This data set holds 9 crystals of two elements with their minimum direct gap, minimum optical phonon frequency and volume per atom, all calculated with PBEsol using Quantum ESPRESSO.

```
crystal,structure,minimum direct gap (eV),min. optical phonon at Γ (cm⁻¹),volume per atom (Å³)
GeO2,P6_322,3.4,-95.17,17.6
BaC2,C2/m,2.7,168.37,22.8
B6P,R-3m,2.4,323.86,8.7
RbO,Immm,1.9,90.67,21.6
BiCl3,ReO3 type,1.1,-27.40,38.7
Be5Pt,F-43m,0.8,281.98,8.7
RuS2,Pa-3,0.7,179.13,14.5
FeAs2,Pnnm,0.5,128.95,14.8
SiGe,Ama2,0.4,65.33,21.3
```

Where the minimum optical phonon frequency was higher, the volume per atom was mostly smaller. An example that did not follow was BaC2 against GeO2. The minimum optical phonon frequency was 168.37 cm⁻¹ for BaC2 and -95.17 cm⁻¹ for GeO2, yet the volume per atom of BaC2 (22.8 Å³) was larger than that of GeO2 (17.6 Å³). In the phonon table, imaginary frequencies were written with a negative sign, and any such entry showed that the structure was unstable in this form.